**Density of states near the Fermi level, distance to the site's neighbours and change in volume per atom across point defects in crystals that contain tin**

The table below covers 17 point defects in crystals that contain tin. The density of states near the Fermi level, distance to the site's neighbours and change in volume per atom in it were calculated with PBE, using VASP 6.6.1.

\begin{tabular}{lrrrrr}
\hline
crystal & crystal structure & defect & DOS within 0.4 eV of the Fermi level (states/eV per atom) & mean distance to neighbours (Å) & change in volume (\%) \\
\hline
CoRu2Sn & Heusler & Ag-doped, cell of 32 atoms & 1.276 & 2.7444 & 0.78 \\
VCo2Sn & Heusler & 25\% Al & 0.803 & 2.4707 & -3.11 \\
Cu4SnN4 & P-43m & 6.25\% C & 0.719 & 2.0513 & 0.12 \\
AuSn2 & Pbca & In-doped, cell of 24 atoms & 0.405 & 2.8792 & 0.16 \\
Cu3Sn2Bi & P-3m1 & Pb-doped, cell of 36 atoms & 0.401 & 2.8157 & -0.08 \\
LiPd2Sn & Heusler & Au-doped, cell of 32 atoms & 0.398 & 2.7777 & 0.93 \\
InCu4Au3Sn4 & P4mm & Cd-doped, cell of 24 atoms & 0.342 & 2.9438 & 1.40 \\
CuAg2Sn & P2\_1/m & 25\% Pb, −1.2\% biaxial strain in the (001) plane & 0.328 & 3.2071 & 13.58 \\
Au5Sn & R32 & Al-doped, cell of 24 atoms & 0.304 & 2.8992 & -1.72 \\
CuAg11Sn4 & Pmm2 & 12.5\% Ge & 0.294 & 2.9620 & -0.99 \\
SiSn2Pb & Pmm2 & 12.5\% In & 0.249 & 2.8587 & -0.36 \\
SiSn & P3m1 & Pb-doped, cell of 24 atoms & 0.190 & 2.8626 & 0.66 \\
Ge4Sn & C2/m & 12.5\% P & 0.165 & 2.4706 & -1.53 \\
Ge7Sn3 & Cm & 16.7\% Sb & 0.165 & 2.7841 & 1.30 \\
Si5GeSnC5 & P3m1 & 20\% B & 0.163 & 2.1301 & 1.95 \\
GeSn7 & P-43m & P-doped, cell of 32 atoms & 0.137 & 2.7021 & -0.08 \\
SiGe2Sn & Pm & C-doped, cell of 24 atoms & 0.093 & 2.2139 & -4.96 \\
\hline
\end{tabular}

The distance to the site's neighbours spans from 2.0513 Å for Cu4SnN4 with 6.25% C up to 3.2071 Å for CuAg2Sn with 25% Pb. So here the distance to the site's neighbours doesn't follow the change in volume per atom in any obvious way.